Ionisation energy, surface energy and band gap across a set of films that contain tellurium

For 7 films that contain tellurium the table gives ionisation energy, surface energy and band gap. The numbers were calculated with PBE, run in GPAW.

| crystal | crystal structure | film | ionisation energy (eV) | surface energy (J/m²) | band gap (eV) |
|---|---|---|---|---|---|
| SrTe(110) | rock salt | 11.9 Å | 4.1 | 0.6 | 1.460 |
| Cd3TeSe2(11-20) | P3m1 | 6.7 Å | 5.5 | 0.3 | 1.410 |
| PbTe(001) | rock salt | 19.7 Å | 4.7 | 0.1 | 1.033 |
| BiSbTe2Se(010) | Cm | 8.5 Å | 5.1 | 0.2 | 0.976 |
| HgTe(10-10) | P3_221 | 15.1 Å | 5.2 | 0.1 | 0.875 |
| Sn2TeS3(010) | Imm2 | 8.0 Å | 5.7 | 0.1 | 0.504 |
| CuBiTeSe(010) | Pmc2_1 | 13.1 Å | 4.6 | 0.1 | 0.151 |

Looking at band gap, the range runs from 0.151 eV for CuBiTeSe(010) up to 1.460 eV for SrTe(110). Crystals with a higher surface energy tend to have a larger band gap as well, though not in every case. Compare BiSbTe2Se(010) and PbTe(001). The surface energy of BiSbTe2Se(010) is higher (0.2 J/m² against 0.1 J/m²), but its band gap is smaller (0.976 eV against 1.033 eV).